Here you find 8 films with (11-20) faces with their mean nearest-neighbour distance and surface energy, each calculated with PET-MAD-S 1.6 in UPET.

| crystal | crystal structure | film | mean nearest-neighbour distance (Å) | surface energy (J/m²) |
|---|---|---|---|---|
| HfTaN2(11-20) | P-6m2 | 9.0 Å | 2.14 | 2.76 |
| MgZrSb2(11-20) | R-3m | 4.0 Å | 2.80 | 0.64 |
| B2PN(11-20) | P3m1 | 4.3 Å | 1.60 | 0.57 |
| AlIn2AsP2(11-20) | P3m1 | 4.2 Å | 2.42 | 0.56 |
| Ga2InSb3(11-20) | P3m1 | 6.6 Å | 2.67 | 0.52 |
| Si2GeC(11-20) | P3m1 | 6.9 Å | 1.98 | 0.50 |
| Zn3Hg2SeS4(11-20) | R3m | 7.9 Å | 2.36 | 0.30 |
| NaLiAl2S4(11-20) | P3m1 | 7.7 Å | 2.28 | 0.14 |

MgZrSb2(11-20) has the largest mean nearest-neighbour distance in the table, 2.80 Å, and B2PN(11-20) has the smallest, 1.60 Å. Knowing the surface energy of a crystal here tells you little about its mean nearest-neighbour distance. With surface energies of 0.57 J/m² and 0.56 J/m², B2PN(11-20) and AlIn2AsP2(11-20) are close in surface energy, yet their mean nearest-neighbour distances (1.60 Å against 2.42 Å) are clearly apart.